# Calculated formation energy and density of states near the Fermi level of crystals of space group P-3m1 that contain tin

This section treats 9 crystals of space group P-3m1 that contain tin. The table gives their formation energy and density of states near the Fermi level, each computed with PBEsol in VASP.

```
crystal     formation energy (eV/atom)  DOS within 0.2 eV of the Fermi level (states/eV per atom)
NbSnC2                           0.467                                                       0.21
AgAuSn2                         -0.130                                                       0.35
LiAuSn2                         -0.322                                                       0.35
Cs2SiSnO4                       -1.223                                                       0.35
Sn4BS2N                          0.132                                                       0.37
NiCu2PdSn4                      -0.258                                                       0.37
CoCu3Sn4                        -0.071                                                       0.41
AuSn2Sb                         -0.071                                                       0.46
SrSn2P2                         -0.317                                                       0.48
```

Knowing the formation energy of a crystal in this table tells little about its density of states near the Fermi level. NbSnC2 shows the highest formation energy in the table (0.467 eV/atom), while Cs2SiSnO4 shows the lowest (-1.223 eV/atom). Consider LiAuSn2 and SrSn2P2. Their formation energy nearly coincides at -0.322 eV/atom and -0.317 eV/atom, while the density of states near the Fermi level takes the distinct values 0.35 states/eV per atom and 0.48 states/eV per atom.